**Crystals that contain aluminium compared by volume per atom, elastic constant C13, elastic constant C44 and shear modulus**

The table covers 8 crystals that contain aluminium. Each row gives volume per atom, elastic constant C13, elastic constant C44 and shear modulus as calculated with PET-OMat-S, using UPET.

```
crystal,structure,volume per atom (Å³),C13 (GPa),C44 (GPa),shear modulus (GPa)
ScAlIn2N4,R3m,11.5,84,96,104.32
Al2Ni2Cu3,R3m,12.4,88,54,50.13
Al4CoNi2Ag,P4/mmm,13.0,131,97,51.91
TiAl2W3C2,P3m1,13.5,145,118,100.84
Ti6AlBSb,P-6,16.3,79,91,75.70
La2AlCo2As,P4mm,21.3,36,13,24.17
LiAlSe2,R3m,23.7,13,11,16.09
AlGaIn2Sb4,P3m1,33.3,21,18,20.74
```

On the whole, the elastic constant C13 rises with the elastic constant C44: where the elastic constant C44 is higher, the elastic constant C13 tends to be higher too. Compare ScAlIn2N4 with Al2Ni2Cu3. The elastic constant C44 is 96 GPa for ScAlIn2N4 and 54 GPa for Al2Ni2Cu3. The elastic constant C13 is 84 GPa and 88 GPa. So ScAlIn2N4 has the higher elastic constant C44 and yet the lower elastic constant C13. Of all the crystals here, TiAl2W3C2 comes out with the highest elastic constant C13 (145 GPa), while LiAlSe2 has the lowest (13 GPa).